Sheets that contain bismuth: computed mean nearest-neighbour distance and band gap

The table below lists mean nearest-neighbour distance and band gap for 7 sheets that contain bismuth, all calculated with PBEsol in GPAW 26.7.0.

| crystal | mean nearest-neighbour distance (Å) | band gap (eV) |
|---|---|---|
| CuSnBi4Te8 | 2.9341 | 0.00 |
| Bi2Sb2Te4SeS | 2.9170 | 0.80 |
| NiBi2Te4 | 2.8573 | 0.00 |
| GeBi2Se4 | 2.8079 | 0.00 |
| Bi6Sb2Se7S5 | 2.7472 | 0.70 |
| NaAgBi2Cl8 | 2.6972 | 1.61 |
| CdSnBi2S6 | 2.5529 | 0.92 |

In most cases a larger band gap goes along with a smaller mean nearest-neighbour distance. Bi2Sb2Te4SeS and GeBi2Se4 are a case where it does not hold. Bi2Sb2Te4SeS has 0.80 eV for band gap and GeBi2Se4 has 0.00 eV, yet the mean nearest-neighbour distance of Bi2Sb2Te4SeS is larger, at 2.9170 Å against 2.8079 Å. For band gap, the mean is 0.27 eV across the 3 crystals that contain tellurium and 0.81 eV across the others.